### Calculated maximum atomic spin moment and density of states near the Fermi level of crystals of two elements

For 16 crystals of two elements, we collect here the maximum atomic spin moment and density of states near the Fermi level as obtained from PW91 calculations carried out in FLEUR. The geometries were taken from an earlier relaxation with PBEsol. The mean atomic mass is not a result of the calculations but follows directly from the chemical formula.

```
crystal    structure  mean atomic mass (u)  max. spin moment of an atom (μB)  DOS within 0.2 eV of the Fermi level (states/eV per atom)
MoO2        I4_1/amd                    43                              1.29                                                       0.46
VSi3           Pm-3n                    34                              1.14                                                       0.56
TiAu2         I4/mmm                   147                              0.28                                                       0.56
FeNi          P4/mmm                    57                              2.56                                                       0.62
MnSi           P2_13                    42                              0.93                                                       0.65
FeB             Pnma                    33                              1.20                                                       0.78
FeNi3           Pmmn                    58                              2.73                                                       0.86
YFe5          P6/mmm                    61                              1.98                                                       0.88
Co2Ag         I4/mcm                    75                              1.74                                                       0.88
CoCu5           R-3m                    63                              1.44                                                       0.97
Fe3Pt         P4/mmm                    91                              2.77                                                       0.97
CoRu            P3m1                    80                              1.45                                                       1.02
CoMo         WC type                    77                              0.46                                                       1.09
Co4Ir         I4/mmm                    86                              1.69                                                       1.34
Co2W          I4/mmm                   101                              0.24                                                       1.39
FeGe     zinc blende                    64                              1.90                                                       1.83
```

The maximum atomic spin moment ranges from 0.24 μB for Co2W to 2.77 μB for Fe3Pt. For these crystals, the density of states near the Fermi level and the maximum atomic spin moment appear to vary independently of one another. The 6 crystals that contain iron have a mean maximum atomic spin moment of 2.19 μB, compared with 1.07 μB for the rest.